For this report, the effective electron mass, mean nearest-neighbour distance and effective hole mass of 17 crystals of three elements were calculated with HSE06+D3 using VASP 6.6.1, and the results are collected in the following table.

| crystal | structure | electron mass (mₑ) | mean nearest-neighbour distance (Å) | hole mass (mₑ) |
|---|---|---|---|---|
| TeH27C17 | P-1 | 3.97 | 1.135 | 1.739 |
| H4C8N | P-1 | 2.15 | 1.168 | 3.241 |
| CSO | R3m | 1.47 | 1.290 | 4.116 |
| SeCO | R3m | 1.39 | 1.340 | 2.760 |
| Ba3PbO4 | Amm2 | 0.89 | 2.499 | 0.400 |
| AsOF | Cc | 0.84 | 1.774 | 1.630 |
| PbH3F | Pnma | 0.54 | 1.841 | 1.655 |
| MgH6C2 | P2_1/c | 0.47 | 1.216 | 1.905 |
| AgCN | P6mm | 0.44 | 1.441 | 1.299 |
| BaPb3O4 | Pm | 0.44 | 2.253 | 0.931 |
| YSiTe3 | P-31m | 0.42 | 2.587 | 0.342 |
| InSbS | Pm | 0.33 | 2.615 | 1.140 |
| InSiTe3 | P-31m | 0.29 | 2.561 | 0.386 |
| AuCN | P6mm | 0.27 | 1.414 | 1.635 |
| InBiS3 | R3m | 0.25 | 2.649 | 0.840 |
| InBiTe3 | R3m | 0.19 | 2.988 | 0.408 |
| Bi2TeSe2 | R-3m | 0.15 | 2.928 | 0.464 |

The effective electron mass and the mean nearest-neighbour distance appear to be inversely linked, since a larger effective electron mass generally comes with a smaller mean nearest-neighbour distance in this set. When Ba3PbO4 and AuCN are compared, the tendency is reversed: Ba3PbO4 has the larger effective electron mass, 0.89 mₑ against 0.27 mₑ, yet its mean nearest-neighbour distance is larger, 2.499 Å against 1.414 Å. Taking only the 4 crystals that contain hydrogen, the mean effective electron mass is 1.78 mₑ, while for the remaining crystals it is 0.57 mₑ. The effective electron mass ranges from 0.15 mₑ for Bi2TeSe2, which has the smallest effective electron mass, up to 3.97 mₑ for TeH27C17, which has the largest effective electron mass.